### Band gaps for a set of crystals of space group I4mm that contain nitrogen

Calculated band gaps are given for 8 crystals of space group I4mm that contain nitrogen. The calculations used PBEsol and were run in FLEUR. The mean atomic mass is not a calculated quantity. It follows directly from the chemical formula.

```
crystal    mean atomic mass (u)  band gap (eV)
Ti2NbCN2                     38           0.00
Sc3GaInN5                    39           0.39
Sc3AlInN5                    35           0.29
Zr2NbCN2                     53           0.00
ZrHf2CN2                     81           0.00
ScAlGaN3                     31           0.72
Hf2NbCN2                     82           0.00
YScAlN3                      34           0.28
```

There is a tendency for the band gap to be smaller in crystals whose mean atomic mass is higher, with some exceptions. The tendency does not hold for Sc3GaInN5 compared with YScAlN3. With a higher mean atomic mass (39 u, against 34 u for YScAlN3), Sc3GaInN5 has a larger band gap, 0.39 eV against 0.28 eV. For the 4 crystals in the table that contain carbon, the band gap averages 0.00 eV. The remaining crystals average 0.42 eV.